Crystals that contain lanthanum: volume per atom, formation energy and net spin moment per atom

The table below gives the volume per atom, formation energy and net spin moment per atom of 10 crystals that contain lanthanum, calculated with PBE in VASP 6.6.1.

```
crystal,structure,volume per atom (Å³),formation energy (eV/atom),net moment per atom (μB)
LaNiIrAs2,P3_221,19.98,-0.74,0.000
La3Ni2Sn7,Cmmm,25.09,-0.63,0.000
La2Ni2Rh3B4,Fmmm,13.84,-0.55,0.000
La3YMn4Si4,P4mm,20.45,-0.51,0.638
LaCo2As4,Fddd,20.05,-0.44,0.163
La2Co6Ge3,P-62m,16.66,-0.26,0.634
La2Ni17B3,R-3m,12.30,-0.13,0.000
La2Mn5C4,Fmmm,11.91,-0.12,0.430
LaIn2Co9,P4/mbm,14.15,-0.02,0.988
La5Mn3In2,I2_13,27.69,0.02,0.723
```

The highest formation energy in the table belongs to La5Mn3In2 (0.02 eV/atom). The lowest formation energy belongs to LaNiIrAs2 (-0.74 eV/atom). Taken as a whole, the table suggests that a higher formation energy usually accompanies a larger net spin moment per atom. An exception is La3YMn4Si4 compared with La2Ni17B3: although the net spin moment per atom of La3YMn4Si4 is larger (0.638 μB against 0.000 μB), its formation energy is lower (-0.51 eV/atom against -0.13 eV/atom). If the table is divided according to whether the crystals contain nickel, the 4 that do have a mean formation energy of -0.51 eV/atom and the rest -0.22 eV/atom.